The table lists the surface energy and mean nearest-neighbour distance of 11 films with (001) faces, calculated with MACE-MPA-0 in MACE 0.3.16.

| crystal | crystal structure | film | surface energy (J/m²) | mean nearest-neighbour distance (Å) |
|---|---|---|---|---|
| CO2(001) | P4_12_12 | 8.5 Å | −0.423 | 1.333 |
| Sr(001) | fcc | 12.0 Å | 0.280 | 4.247 |
| SrWO4(001) | I4_1/a | 11.8 Å | 0.479 | 1.950 |
| ZrO2(001) | P2_1/c | 5.2 Å | 0.921 | 2.008 |
| FeSb2(001) | Pnnm | 6.2 Å | 0.941 | 2.487 |
| LaGaO3(001) | Pnma | 8.3 Å | 1.021 | 2.044 |
| HfTiO4(001) | P2/c | 7.6 Å | 1.065 | 1.964 |
| HfN(001) | rock salt | 4.5 Å | 1.331 | 2.137 |
| Zr(001) | fcc | 8.9 Å | 1.352 | 3.102 |
| CoB(001) | Pnma | 7.7 Å | 2.584 | 1.928 |
| TiTa2C3(001) | Immm | 4.7 Å | 3.312 | 2.165 |

Knowing the mean nearest-neighbour distance of a crystal in this table says little about its surface energy. At the two ends of the mean nearest-neighbour distance range are Sr(001), with 4.247 Å, and CO2(001), with 1.333 Å.